# Crystals that contain tantalum: maximum atomic spin moment and Fermi velocity

This data set lists the maximum atomic spin moment and Fermi velocity of 9 crystals that contain tantalum. All values were calculated with r2SCAN in the unnamed plane-wave code.

```
crystal  structure  max. spin moment of an atom (μB)  mean Fermi velocity (×10⁵ m/s)
TaCrC2      P4/mmm                             2.286                            5.98
TaRuGe2    Heusler                             0.834                            5.23
TaFeRu2    Heusler                             3.474                            4.96
TaAlCo2    Heusler                             1.167                            4.96
Ti2TaW       F-43m                             0.975                            4.43
TaRu2Ge     P4/mmm                             0.352                            3.94
Ta2CoRu     P4/mmm                             1.753                            3.69
TaRu2W     Heusler                             0.667                            3.30
ErTaC2        R-3m                             2.939                            1.02
```

The maximum atomic spin moment of a crystal here gives little indication of its Fermi velocity. The values of maximum atomic spin moment span from 0.352 μB (TaRu2Ge) up to 3.474 μB (TaFeRu2).